### Data set of crystals of space group Fm-3m that contain ruthenium with net spin moment per atom and lattice parameter a

The data set covers 7 crystals of space group Fm-3m that contain ruthenium. For each of them it gives the net spin moment per atom and lattice parameter a, calculated with PBE using GPAW.

```
crystal    net moment per atom (μB)  a (Å)
AlRu3                          0.36   6.08
TaRuPb2O6                      0.10   8.06
Sr2RuSnO6                      0.20   8.07
Tl3RuF6                        0.10   9.26
Cu3Ru                          0.35   5.89
Ru3Si                          0.44   6.02
Ba2TaRuO6                      0.10   8.17
```

A larger lattice parameter a usually comes with a smaller net spin moment per atom in this table, with some exceptions. Against this tendency, AlRu3 has a larger lattice parameter a than Cu3Ru (6.08 Å against 5.89 Å) but a larger net spin moment per atom (0.36 μB against 0.35 μB). A mean net spin moment per atom of 0.13 μB is found for the 3 crystals that contain oxygen, and one of 0.31 μB for all others.